Listed here are 9 crystals that contain selenium together with their band gap and density, each calculated with PBE in VASP 6.6.1.

```
crystal    structure  band gap (eV)  density (g/cm³)
CuSe        P4_2/mmc           0.00              5.5
TaSeO           Cmmm           0.00              9.1
AlPbAsSe      P4/mmm           0.00              6.6
ZnPb2Se3       P-3m1           0.00              7.6
Cd4TeSe2S       Pmm2           0.32              5.3
Pb4SeS3         R-3m           0.47              7.5
K2Se3         Cmc2_1           0.64              3.3
VCu3Se3S         R3m           0.81              4.8
Ba3Se2S        P-6m2           2.07              4.6
```

The density ranges from 3.3 g/cm³ for K2Se3 to 9.1 g/cm³ for TaSeO. A higher density generally goes together with a smaller band gap in this table. Pb4SeS3 and CuSe run against this tendency. Pb4SeS3 has the higher density of the two (7.5 g/cm³ against 5.5 g/cm³), yet its band gap is larger (0.47 eV against 0.00 eV). For the 3 entries that contain lead, the density averages 7.2 g/cm³. The remaining entries average 5.4 g/cm³.

PBE usually gives volumes slightly larger than measured, and so densities slightly too low.